**Density, net spin moment per atom and mean nearest-neighbour distance of crystals that contain iron**

For 14 crystals that contain iron, the table reports density, net spin moment per atom and mean nearest-neighbour distance as obtained from calculations with r2SCAN. These calculations were carried out in the unnamed plane-wave code. Mean atomic masses are fixed by the composition. They do not depend on the calculations.

```
crystal       structure  mean atomic mass (u)  density (g/cm³)  net moment per atom (μB)  mean nearest-neighbour distance (Å)
Fe4Ni              R-3m                  56.4              7.9                      2.43                                2.528
FeNi2            I4/mmm                  57.7              8.8                      1.41                                2.477
Fe4Co3Pt         P4/mmm                  74.4             10.2                      2.31                                2.468
MnFe3              Pmma                  55.6              8.1                      1.97                                2.435
ZnFe2Co4Si       P4/mmm                  55.1              8.3                      1.28                                2.414
MnFeCo6           Fm-3m                  58.0              8.5                      2.11                                2.520
InFe2Pb            Imm2                 108.4              9.3                      1.25                                2.704
YFe3               R-3m                  64.1              6.7                      1.64                                2.602
Fe3Ni2             C2/m                  57.0              8.3                      1.96                                2.419
Fe2TeSO8F2           C2                  31.2              4.1                      0.71                                1.732
LaAl2FeO6         I-42m                  34.5              5.7                      0.50                                1.964
FeMo          CsCl type                  75.9              9.2                      1.07                                2.613
FePt          CsCl type                 125.5             14.7                      1.81                                2.642
Mn2Fe2Ni7Pt5         P2                 100.5             13.1                      1.35                                2.558
```

At 2.43 μB, the net spin moment per atom of Fe4Ni is the largest in the set. At 0.50 μB, that of LaAl2FeO6 is the smallest. No systematic trend links the density to the net spin moment per atom in this set.